Here we gather the calculated static permittivity and shear modulus of 12 crystals that contain oxygen. Every value was obtained with PBEsol using VASP 6.6.1.

\begin{tabular}{lrrr}
\hline
crystal & structure & static relative permittivity & shear modulus (GPa) \\
\hline
AlIn3O6 & R3 & 13 & 77.14 \\
Nb2GaInO8 & P2 & 24 & 68.21 \\
Sc2GaCu3O6 & C2/m & 13 & 47.96 \\
ZrSi2GeO8 & C2/m & 31 & 137.08 \\
CsRb5O6 & Imm2 & 6 & 9.99 \\
Cs2IBrO6 & Cm & 7 & 12.65 \\
NaSbO3 & R-3 & 8 & 37.41 \\
Y2VPO8 & I-4m2 & 10 & 56.11 \\
SrO & P6\_3/mmc & 10 & 25.90 \\
LiAlC2O6 & R-3 & 8 & 54.65 \\
ZnCdSi2O6 & R3 & 14 & 62.36 \\
AlCuO2 & P6\_3/mmc & 10 & 82.24 \\
\hline
\end{tabular}

The shear modulus ranges from 9.99 GPa for CsRb5O6 up to 137.08 GPa for ZrSi2GeO8, so these two crystals mark the lowest and the highest shear modulus in the table. If we order the crystals by static permittivity, we see that those with a higher static permittivity mostly also have a higher shear modulus, though not in every case. A counterexample is provided by ZnCdSi2O6, whose static permittivity of 14 is higher than the 10 of AlCuO2, while its shear modulus (62.36 GPa) is nevertheless lower than the 82.24 GPa of AlCuO2. Likewise, SrO has a higher static permittivity than LiAlC2O6, at 10 compared with 8, and yet the shear modulus of SrO (25.90 GPa) is lower than that of LiAlC2O6 (54.65 GPa).